This table gives the band gap and mean nearest-neighbour distance for 9 crystals that contain sulfur. The values come from calculations with LDA, done in Quantum ESPRESSO. The mean atomic mass in the table was not calculated. It is taken from the formula. A calculated crystal is not necessarily one that can be made. These calculations do not decide this. Some of the crystals here are known only on paper.

```
crystal,band gap (eV),mean atomic mass (u),mean nearest-neighbour distance (Å)
CdHgSeS (R3m),0.00,106.01,2.5395
Sb2S3 (R-3m),0.00,67.94,2.6887
PdS2 (CdI2 type),0.00,56.85,2.3779
CdS (WC type),0.00,72.23,2.7017
ZrSeS (P-3m1),0.20,67.42,2.5724
WMoSeS3 (P3m1),0.69,75.82,2.4041
GaInS2 (P-6m2),0.95,62.17,2.4082
Be3HgSe2S2 (Pmm2),1.45,56.21,2.1842
MgZnS2 (P-4m2),2.58,38.45,2.3341
```

The table shows an inverse link. A larger band gap mostly comes with a smaller mean nearest-neighbour distance. Compare ZrSeS with PdS2. The band gap is larger for ZrSeS (0.20 eV) than for PdS2 (0.00 eV). Still, the mean nearest-neighbour distance of ZrSeS is larger, at 2.5724 Å against 2.3779 Å.